For 7 crystals of space group P-62m that contain rhenium, the lattice parameter c and density of states near the Fermi level were calculated with PBEsol. The program used was VASP. The table below shows the results. The column with the mean atomic mass was not calculated. It is obtained from the formula of each crystal.

```
crystal    c (Å)  DOS within 0.2 eV of the Fermi level (states/eV per atom)  mean atomic mass (u)
Re3S3N2   2.6686                                                      0.638                 85.35
Re3Sb2S3  3.2460                                                      0.598                112.29
NbReSi    3.2783                                                      0.688                102.40
Re3P2S3   2.8466                                                      0.704                 89.59
Hf6Ga2Re  3.3519                                                      1.011                155.18
Re3As2S3  3.0260                                                      0.596                100.58
Re3Bi2S3  3.5337                                                      0.865                134.10
```

The table shows a tendency for the lattice parameter c to increase with the mean atomic mass. Some crystals do not fit this tendency. The tendency does not hold for Re3Sb2S3 and NbReSi. For Re3Sb2S3, the mean atomic mass is 112.29 u and the lattice parameter c is 3.2460 Å. For NbReSi, they are 102.40 u and 3.2783 Å. So Re3Sb2S3 has the higher mean atomic mass but the smaller lattice parameter c.